The minimum direct gap, formation energy and mean nearest-neighbour distance of 10 crystals of three elements are listed below. They were computed with VASP, using PBEsol.

| crystal | structure | minimum direct gap (eV) | formation energy (eV/atom) | mean nearest-neighbour distance (Å) |
|---|---|---|---|---|
| KMgBi | P4/nmm | 0.46 | -0.5004 | 3.2036 |
| Sc3InN4 | C2/c | 1.06 | -1.5001 | 2.2092 |
| Sc5GaN6 | P-6m2 | 1.51 | -1.6529 | 2.1114 |
| Sc2AlN3 | C2/c | 1.47 | -1.7537 | 2.1249 |
| Pb3Te2S | I4/mmm | 0.18 | -0.3843 | 3.0362 |
| Rb3GaO3 | C2/m | 2.58 | -1.6215 | 2.2523 |
| Zn2GeO4 | I-42d | 1.91 | -1.6214 | 1.8234 |
| LaSc3S6 | Imm2 | 0.92 | -1.9069 | 2.5336 |
| InPS4 | I-4 | 2.41 | -0.3930 | 2.1239 |
| Zr3SiO8 | Pmm2 | 2.68 | -3.1564 | 1.9054 |

Crystals with a larger minimum direct gap mostly have a smaller mean nearest-neighbour distance. There are exceptions. The tendency fails for Rb3GaO3 and Sc5GaN6. Of the two, Rb3GaO3 has the larger minimum direct gap, with 2.58 eV against 1.51 eV. But the mean nearest-neighbour distance of Rb3GaO3 is larger: 2.2523 Å against 2.1114 Å. Of all crystals in the table, KMgBi has the largest mean nearest-neighbour distance, at 3.2036 Å. The smallest mean nearest-neighbour distance belongs to Zn2GeO4, at 1.8234 Å.